Using Quantum ESPRESSO at the HSE06 level, we computed the band gaps of 12 crystals of space group P4/mmm that contain oxygen. The table collects these results. Keep in mind that the geometries come from an r2SCAN relaxation carried out beforehand. The column with the mean atomic mass comes straight from the formula, not from the calculations. These results do not establish that each crystal can be made. Some of the structures here exist only on paper.

| crystal | band gap (eV) | mean atomic mass (u) |
|---|---|---|
| Ba3ZrHf2O9 | 4.8 | 67 |
| Ba2ZrHfO6 | 4.7 | 64 |
| KHf2AlO6 | 1.3 | 52 |
| Ba2ZrTiO6 | 3.3 | 51 |
| LiHf2AlO6 | 1.0 | 49 |
| BaMgO2 | 1.4 | 48 |
| BaHfAl2O6 | 3.5 | 47 |
| SrCaO2 | 4.9 | 40 |
| BaZrAl2O6 | 3.0 | 38 |
| LaScAl2O6 | 3.4 | 33 |
| Ca2ZrTiO6 | 3.2 | 32 |
| MgScNO | 2.0 | 25 |

The band gap does not follow the mean atomic mass in any recognisable way in this set. The band gap is largest for SrCaO2, at 4.9 eV, and smallest for LiHf2AlO6, at 1.0 eV. The 5 crystals that contain zirconium have a mean band gap of 3.8 eV, the others one of 2.5 eV. KHf2AlO6 (52 u) and Ba2ZrTiO6 (51 u) are close in mean atomic mass, yet they stand well apart in band gap, at 1.3 eV and 3.3 eV.